Below are PBE0 values of minimum direct gaps for 12 crystals of space group P6_3/mmc, obtained with VASP. All crystal structures had been relaxed with PBE prior to these calculations. Unlike the other columns, the mean atomic mass is fixed by the formula alone.

| crystal | minimum direct gap (eV) | mean atomic mass (u) |
|---|---|---|
| YAlO3 | 6.3 | 32.8 |
| AlCuO2 | 4.8 | 30.6 |
| CuScO2 | 4.5 | 35.1 |
| ScInO3 | 4.4 | 41.6 |
| GaCuO2 | 4.3 | 41.3 |
| GaInO3 | 3.9 | 46.5 |
| Hf2SN2 | 3.6 | 83.4 |
| InCuO2 | 3.2 | 52.6 |
| WN2 | 2.9 | 70.6 |
| PbS | 2.7 | 119.6 |
| PbTe | 2.3 | 167.4 |
| ScInSe3 | 1.4 | 79.3 |

Where the minimum direct gap is larger, the mean atomic mass is usually lower. Hf2SN2 and WN2 run against this trend. The minimum direct gap of Hf2SN2 is larger (3.6 eV against 2.9 eV), but its mean atomic mass is higher (83.4 u against 70.6 u). The 7 crystals that contain oxygen have a mean minimum direct gap of 4.5 eV, against 2.6 eV for the rest. Along AlCuO2 4.8 eV, GaCuO2 4.3 eV, InCuO2 3.2 eV, each step down the group reduces the minimum direct gap. The minimum direct gap is largest for YAlO3, at 6.3 eV, and smallest for ScInSe3, at 1.4 eV.